### Computed electron affinity and minimum direct gap of films that contain antimony

We calculated the electron affinity and minimum direct gap of 11 films that contain antimony with PBE. The calculations were run in VASP, and the results are collected in the table below.

```
crystal,crystal structure,film,electron affinity (eV),minimum direct gap (eV)
AlBSb2(11-20),R3m,8.1 Å,4.336,0.674
Ga3SbAs2(11-20),P3m1,6.3 Å,4.579,0.541
Al2GaSb3(11-20),P3m1,4.4 Å,3.733,1.380
CuSbSe2(010),Pnma,6.1 Å,4.212,0.890
Ga5Sb4As(100),Imm2,4.3 Å,3.894,1.293
SrTiNi2Sb2(11-20),R3m,4.3 Å,3.263,0.440
K2Pb2SbP(11-20),P3m1,6.7 Å,2.920,0.551
In3SbP2(11-20),P3m1,6.6 Å,4.393,0.688
In2SbP(11-20),P3m1,13.3 Å,4.185,0.486
Al4Ga6Bi5Sb5(11-20),–,"9 Å, Bi at the surface",3.681,0.809
Sb4Te5Se(010),Cm,6.3 Å,4.205,0.522
```

No clear connection between the minimum direct gap and the electron affinity can be seen in these data. A similar minimum direct gap does not guarantee a similar electron affinity. For Ga3SbAs2(11-20) and K2Pb2SbP(11-20) the minimum direct gap is 0.541 eV and 0.551 eV, while the electron affinity is 4.579 eV and 2.920 eV. Among these crystals the electron affinity is largest for Ga3SbAs2(11-20) and smallest for K2Pb2SbP(11-20), with values of 4.579 eV and 2.920 eV.